Films with (001) faces and their calculated density of states near the Fermi level, work function and surface energy

We calculated the density of states near the Fermi level, work function and surface energy of 9 films with (001) faces using PBE as implemented in CP2K 2026.2, and the results are collected in the following table.

| crystal | crystal structure | film | DOS within 0.2 eV of the Fermi level (states/eV per atom) | work function (eV) | surface energy (J/m²) |
|---|---|---|---|---|---|
| NbPt2(001) | Immm | 8.5 Å | 1.14 | 5.230 | 2.242 |
| WGe2(001) | I4/mmm | 12.3 Å | 0.75 | 4.310 | 1.456 |
| NiS2(001) | Pa-3 | 11.0 Å | 0.73 | 4.752 | 0.228 |
| CoTe2(001) | Pnnm | 5.9 Å | 0.51 | 4.747 | 0.567 |
| ZrTi4N5(001) | I4/m | 4.3 Å | 0.48 | 2.430 | 1.263 |
| NbPS(001) | Immm | 18.0 Å | 0.42 | 5.184 | 1.243 |
| PtBi2(001) | Pa-3 | 13.7 Å | 0.40 | 4.178 | 0.554 |
| TiN(001) | rock salt | 12.7 Å | 0.36 | 3.003 | 1.240 |
| HfC(001) | rock salt | 20.7 Å | 0.11 | 4.224 | 1.901 |

Comparing the density of states near the Fermi level with the surface energy, we find no clear trend in this table. Of all entries, NbPt2(001) shows the highest surface energy, 2.242 J/m², and NiS2(001) the lowest, 0.228 J/m².